Calculated density, band gap and elastic constant C33, crystals that contain strontium

The following table holds density, band gap and elastic constant C33 of 6 crystals that contain strontium, as computed with r2SCAN+rVV10 in the unnamed code. We take the mean atomic mass from the formula, not from the calculations.

| crystal | mean atomic mass (u) | density (g/cm³) | band gap (eV) | C33 (GPa) |
|---|---|---|---|---|
| SrBi2O6 (P-31m) | 67 | 7.033 | 1.77 | 85.02 |
| SrSb2O6 (P-31m) | 47 | 5.492 | 3.73 | 108.47 |
| SrO2 (I4/mmm) | 40 | 4.829 | 3.41 | 152.67 |
| Sr2CuTeO6 (I4/m) | 46 | 6.188 | 0.78 | 164.71 |
| Sr4TaNbAl2O12 (I4/mmm) | 44 | 6.049 | 1.10 | 305.43 |
| SrHfAl2O6 (P4/mmm) | 42 | 6.989 | 2.60 | 408.04 |

The elastic constant C33 and the mean atomic mass tend to move in opposite directions: a higher elastic constant C33 usually comes with a lower mean atomic mass. Not every pair follows the pattern. For Sr4TaNbAl2O12 and SrO2, the elastic constants C33 are 305.43 GPa and 152.67 GPa, so Sr4TaNbAl2O12 has the higher elastic constant C33, yet the mean atomic masses are 44 u and 40 u, and the mean atomic mass of Sr4TaNbAl2O12 is the higher one. Among these crystals, SrHfAl2O6 shows the highest elastic constant C33 (408.04 GPa), while SrBi2O6 shows the lowest (85.02 GPa).